The rows hold 12 crystals of the CsCl type. Their volume per atom and Fermi velocity are calculated values, obtained with rSCAN in VASP 6.6.1. Mean atomic masses follow from the formulas. They are not results of the calculations.

```
crystal  mean atomic mass (u)  volume per atom (Å³)  mean Fermi velocity (×10⁵ m/s)
TaRu                   141.01                 15.72                            3.36
LaAg                   123.39                 27.73                            5.22
SnSe                    98.84                 24.50                            6.67
VRu                     76.01                 13.32                            3.14
PbSe                   143.09                 26.42                            4.40
LiPb                   107.07                 22.34                           14.59
LiHg                   103.77                 17.83                           12.44
AlPd                    66.70                 14.22                           10.99
ZrTi                    69.55                 19.87                            3.13
ZnRe                   125.80                 13.74                            5.82
GeSe                    75.80                 20.68                            7.42
YMg                     56.61                 27.61                            3.42
```

The volume per atom of LaAg is the largest here, at 27.73 Å³. That of VRu is the smallest, at 13.32 Å³. The Fermi velocity does not follow the volume per atom in any clear way. The 3 crystals that contain selenium have a mean volume per atom of 23.87 Å³. The others average 19.15 Å³. Replacing one element by the next in its group gives GeSe 20.68 Å³, SnSe 24.50 Å³, PbSe 26.42 Å³. The volume per atom increases each time.